The table lists effective hole mass, energy above the bulk, mean nearest-neighbour distance and band gap for 10 single layers, calculated with rVV10 in the unnamed plane-wave code.

```
crystal   hole mass (mₑ)  energy above the bulk (J/m²)  mean nearest-neighbour distance (Å)  band gap (eV)
GeSnF4               2.3                         0.458                               2.0077          3.912
MgPSe3               0.6                         0.323                               2.3430          1.914
ZnPbO2               0.6                         0.431                               2.1201          1.552
In2SeS               3.6                         0.313                               2.6305          1.411
WTe2                 0.4                         0.460                               2.7665          1.023
Tl2O                 0.2                         0.422                               2.5765          0.961
CrClO                0.7                         0.294                               2.1113          0.829
ThTe3                0.5                         0.355                               3.0301          0.649
CoMoTeO6             8.3                         0.574                               1.8741          0.643
Sn4Se7S              0.4                         0.387                               2.7311          0.639
```

Mean nearest-neighbour distance tends to be smaller where effective hole mass is larger. Compare In2SeS and ZnPbO2. In2SeS has a larger effective hole mass (3.6 mₑ vs 0.6 mₑ), but its mean nearest-neighbour distance is larger: 2.6305 Å vs 2.1201 Å. The effective hole mass of CoMoTeO6, 8.3 mₑ, is the largest in the table. That of Tl2O, 0.2 mₑ, is the smallest.